This table holds calculated band gaps for 12 crystals that contain gallium. The calculations used PBE as implemented in GPAW. All structures had been relaxed with PBEsol prior to the calculations. The mean atomic mass is not a calculated result. It follows from the formula.

\begin{tabular}{lrrr}
\hline
crystal & structure & mean atomic mass (u) & band gap (eV) \\
\hline
GaAlN2 & R-3m & 31 & 2.40 \\
ScGa3O6 & R-3 & 35 & 3.39 \\
Al2Ga3AsP4 & Cm & 46 & 1.48 \\
GaBTeO2 & Cc & 48 & 1.03 \\
AlGa & R-3m & 48 & 0.00 \\
Cs4Li2GaInCl12 & I4/mmm & 58 & 0.93 \\
Ga5SbP4 & I-4 & 59 & 1.38 \\
GaAlAs2 & P3m1 & 62 & 0.80 \\
Ga2InAsP2 & Imm2 & 65 & 0.79 \\
AlGa2InSe6 & R3 & 76 & 0.00 \\
AlGa2In3Sb6 & C222 & 103 & 0.00 \\
V2Ga2CoRe3 & R3m & 107 & 0.00 \\
\hline
\end{tabular}

In most cases, the mean atomic mass is lower where the band gap is larger. Compare GaAlAs2 and AlGa: band gap 0.80 eV against 0.00 eV, mean atomic mass 62 u against 48 u. Despite the larger band gap, GaAlAs2 has the higher mean atomic mass.

Expect band gaps from PBE to be smaller than measured gaps as a rule.